Calculated volume per atom, Young's modulus and maximum zone-centre phonon frequency without LO shift of crystals of space group P4/mmm

The table below gives calculated volume per atom, Young's modulus and maximum zone-centre phonon frequency without LO shift for 11 crystals of space group P4/mmm, obtained with LDA as implemented in GPAW.

<table>
<tr><th>crystal</th><th>volume per atom (Å³)</th><th>Young's modulus (GPa)</th><th>max. phonon at Γ, no LO shift (cm⁻¹)</th></tr>
<tr><td>CsPbBr2Cl</td><td>36.901</td><td>26.40</td><td>149.3</td></tr>
<tr><td>Hg2Pd</td><td>20.900</td><td>79.95</td><td>192.0</td></tr>
<tr><td>Hg2Ir</td><td>20.450</td><td>149.88</td><td>194.5</td></tr>
<tr><td>NiCu2Ag</td><td>11.980</td><td>156.91</td><td>257.5</td></tr>
<tr><td>VGa</td><td>13.213</td><td>171.09</td><td>293.8</td></tr>
<tr><td>Al2NiCu</td><td>11.872</td><td>190.48</td><td>367.2</td></tr>
<tr><td>Al2CoCu</td><td>11.711</td><td>211.76</td><td>374.2</td></tr>
<tr><td>Al2CoRu</td><td>12.021</td><td>305.01</td><td>394.9</td></tr>
<tr><td>ZrTaCN</td><td>11.098</td><td>505.64</td><td>630.8</td></tr>
<tr><td>TiTaCN</td><td>9.995</td><td>554.98</td><td>636.8</td></tr>
<tr><td>HfTaC2</td><td>11.302</td><td>554.78</td><td>657.8</td></tr>
</table>

The values of maximum zone-centre phonon frequency without LO shift span from 149.3 cm⁻¹ (CsPbBr2Cl) up to 657.8 cm⁻¹ (HfTaC2). Crystals with a higher maximum zone-centre phonon frequency without LO shift generally also have a higher Young's modulus, although the pattern is not without exceptions. The trend does not hold for HfTaC2 and TiTaCN. Although HfTaC2 has the higher maximum zone-centre phonon frequency without LO shift of the two (657.8 cm⁻¹ versus 636.8 cm⁻¹), its Young's modulus of 554.78 GPa is lower than that of TiTaCN (554.98 GPa).